Defect formation energy and gap between filled and empty levels of point defects in crystals that contain oxygen

The calculations cover 14 point defects in crystals that contain oxygen. They were run with PBE in GPAW 26.7.0. The table collects the resulting defect formation energy and gap between filled and empty levels.

```
crystal    crystal structure                                                                        defect  defect formation energy (eV)  gap between filled and empty levels (eV)
MgZn2O3                 P3m1  Zn interstitial, +0.75% biaxial strain in the (0001) plane, cell of 25 atoms                          3.78                                      0.00
Mg2ZnO3                 Immm                                     O vacancy (site 2 of 2), cell of 29 atoms                          5.43                                      2.11
Hf2SiGeO8                I-4                                    O vacancy (next to 1 Ge), cell of 23 atoms                          3.65                                      3.09
TaNbO5                  Pmm2                                              H interstitial, cell of 29 atoms                          2.67                                      0.69
Mg3ZnO4                P-6m2                                             Zn interstitial, cell of 33 atoms                          5.22                                      1.59
La3YO6                  P3m1                                             Cu interstitial, cell of 31 atoms                          3.97                                      0.00
HfSn3O8                 P2/m                                     O vacancy (site 4 of 4), cell of 23 atoms                          4.24                                      0.92
HfO2                    Pbca                                              O interstitial, cell of 25 atoms                          1.43                                      3.90
Mg4SiGeO8               P3m1                                    Mg vacancy (site 1 of 2), cell of 27 atoms                          8.29                                      0.00
SiGeSn2O8               Cmm2                                     O vacancy (site 3 of 4), cell of 23 atoms                          3.87                                      2.00
ZrTiO4                  Pnc2                                                  Zr vacancy, cell of 23 atoms                         16.15                                      0.09
Zn2SnO4               spinel                                           Zn-on-Sn antisite, cell of 28 atoms                          3.17                                      0.00
Al4SiO8                 C2/m                                    O vacancy (next to 4 Al), cell of 25 atoms                          6.45                                      3.40
ZrHfTi2O8                I-4                             Zr-on-Ti antisite (site 2 of 2), cell of 24 atoms                         -0.90                                      3.19
```

The gap between filled and empty levels and the defect formation energy show no clear relation in this table. The range of the defect formation energy runs from -0.90 eV for the Zr-on-Ti antisite in ZrHfTi2O8 to 16.15 eV for the Zr vacancy in ZrTiO4. Consider the 4 crystals that contain hafnium. Their defect formation energy averages 2.10 eV. For all other crystals, the average is 5.90 eV.

The defect energies use the pure elements as the source and sink of atoms. The defects themselves are neutral.